Each of the 11 films that contain zirconium in this table has its surface energy and mean nearest-neighbour distance from a SevenNet-l3i5 calculation run in SevenNet 0.13.0.

```
crystal          crystal structure    film  surface energy (J/m²)  mean nearest-neighbour distance (Å)
ZrHfCN(11-20)                 P3m1   4.8 Å                   2.56                               2.1747
Zr2TiN3(10-10)               P-3m1  10.9 Å                   2.21                               2.1363
ZrO2(001)                 P4_2/mnm   4.8 Å                   2.00                               2.0278
ZrHfN2(010)                   C2/m   7.9 Å                   1.96                               2.1696
CaZrCo4Si4(010)               C2/m   7.6 Å                   1.76                               2.3257
Zr4TaC5(110)                I4/mmm   6.9 Å                   1.75                               2.2636
Zr2SiGe(010)                P2_1/m   3.9 Å                   1.71                               2.6381
ZrNiP2(100)                 P4/nmm   5.4 Å                   1.44                               2.3976
ZrHfTiN3(010)                 Imm2   8.9 Å                   1.36                               2.1476
Zr2HfCN2(110)                 I4mm   4.6 Å                   1.28                               2.1789
ZrTiO4(001)                   P2/c   7.6 Å                   0.93                               1.9419
```

- There is no obvious trend linking mean nearest-neighbour distance to surface energy among these crystals.
- No other crystal in the table reaches the mean nearest-neighbour distance of Zr2SiGe(010), 2.6381 Å, and none falls below that of ZrTiO4(001), 1.9419 Å.
- ZrHfN2(010) and Zr2HfCN2(110) have nearly the same mean nearest-neighbour distance, 2.1696 Å and 2.1789 Å, yet their surface energies differ clearly: 1.96 J/m² against 1.28 J/m².